## Minimum optical phonon frequency and effective electron mass across crystals that contain chlorine

Here we turn to 15 crystals that contain chlorine. Their minimum optical phonon frequency and effective electron mass, as calculated with r2SCAN in VASP 6.6.1, are listed in the table that follows.

| crystal | structure | min. optical phonon at Γ (cm⁻¹) | electron mass (mₑ) |
|---|---|---|---|
| CsPbCl3 | cubic perovskite | 14 | 0.28 |
| Sr2NCl | R-3m | 109 | 0.54 |
| Ca3BiCl3 | Pm-3m | 47 | 0.47 |
| BaClF | P4/nmm | 83 | 0.55 |
| Mg2PCl | P-6m2 | 121 | 0.32 |
| SrClF | P4/nmm | 108 | 0.55 |
| Ag4Br3Cl | Pm-3m | 25 | 0.23 |
| CuCl | wurtzite | 43 | 0.27 |
| Ag3SCl | R3 | 48 | 0.25 |
| SnBrCl | Cmmm | -50 | 0.30 |
| CsCdCl3 | cubic perovskite | 53 | 0.27 |
| AuCl | wurtzite | -76 | 0.21 |
| Cu4ICl3 | P-43m | 44 | 0.26 |
| CsRbPtCl6 | F-43m | 53 | 0.82 |
| CaClF | P4/nmm | 147 | 0.64 |

On the whole, crystals with a higher minimum optical phonon frequency also tend to have a larger effective electron mass, although the trend is not without exceptions. The tendency does not hold for Ag3SCl and SnBrCl. With a higher minimum optical phonon frequency (48 cm⁻¹ against -50 cm⁻¹), Ag3SCl still has a smaller effective electron mass (0.25 mₑ against 0.30 mₑ). We see the same kind of departure in Mg2PCl and CsRbPtCl6. Of the two, Mg2PCl has the higher minimum optical phonon frequency, with 121 cm⁻¹ against 53 cm⁻¹ for CsRbPtCl6, and yet the effective electron mass of Mg2PCl, 0.32 mₑ, is smaller than that of CsRbPtCl6, 0.82 mₑ. In the series CaClF 147 cm⁻¹, SrClF 108 cm⁻¹, BaClF 83 cm⁻¹, only one element changes, moving down a group of the periodic table, and the minimum optical phonon frequency falls at every step. Splitting the table into the 3 crystals that contain fluorine and those that do not, we find mean values of the minimum optical phonon frequency of 113 cm⁻¹ and 36 cm⁻¹ respectively. A negative phonon frequency in this table is the conventional way of writing an imaginary one, so its presence indicates that the structure, as given, is not stable.